## Crystals of space group Pmc2_1 and their mean nearest-neighbour distance, density and density of states near the Fermi level

The table below lists the mean nearest-neighbour distance, density and density of states near the Fermi level of 10 crystals of space group Pmc2_1, all calculated at the PBE level with Quantum ESPRESSO 7.5.

| crystal | mean nearest-neighbour distance (Å) | density (g/cm³) | DOS within 0.2 eV of the Fermi level (states/eV per atom) |
|---|---|---|---|
| CoNiSi2 | 2.277 | 6.04 | 0.343 |
| ZrTaSi2 | 2.550 | 8.29 | 0.431 |
| TaNbN2 | 2.054 | 9.63 | 0.297 |
| Pt2SiGe | 2.449 | 12.65 | 0.245 |
| CoNiSiGe | 2.308 | 7.11 | 0.355 |
| PdIrGe2 | 2.493 | 11.34 | 0.192 |
| ZrHfSi2 | 2.601 | 7.75 | 0.250 |
| IrRuGe2 | 2.500 | 11.96 | 0.436 |
| NiIrSi2 | 2.346 | 9.51 | 0.338 |
| ZrTiSi2 | 2.549 | 4.93 | 0.310 |

The density does not appear to follow the density of states near the Fermi level in any consistent way here. The density is highest for Pt2SiGe, with 12.65 g/cm³, and lowest for ZrTiSi2, with 4.93 g/cm³.